The calculations cover 7 crystals of three elements. They were run with PBE+D3(BJ) in VASP. The table collects the resulting bulk modulus, elastic constant C33, minimum direct gap and elastic constant C11.

```
crystal          bulk modulus (GPa)  C33 (GPa)  minimum direct gap (eV)  C11 (GPa)
HfSnSe4 (P-3m1)               35.11       38.8                    0.950        113
Au2WS4 (P-42m)                29.95       31.0                    0.944        112
As2Te2Se (R3m)                51.29       61.2                    0.182        104
ScSbSe3 (R3m)                 40.48       58.7                    0.797         91
Zn3Te2Se (P3m1)               52.75       96.4                    0.641         90
CdPbI4 (P3m1)                 15.44       20.5                    2.211         31
BiSbI6 (P312)                 11.19       17.1                    1.846         26
```

A larger minimum direct gap usually means a lower elastic constant C33 in this table. The link is a tendency, not an exact one. HfSnSe4 and Au2WS4 do not fit the tendency. HfSnSe4 has a larger minimum direct gap (0.950 eV, against 0.944 eV for Au2WS4). Its elastic constant C33 is higher all the same (38.8 GPa, against 31.0 GPa).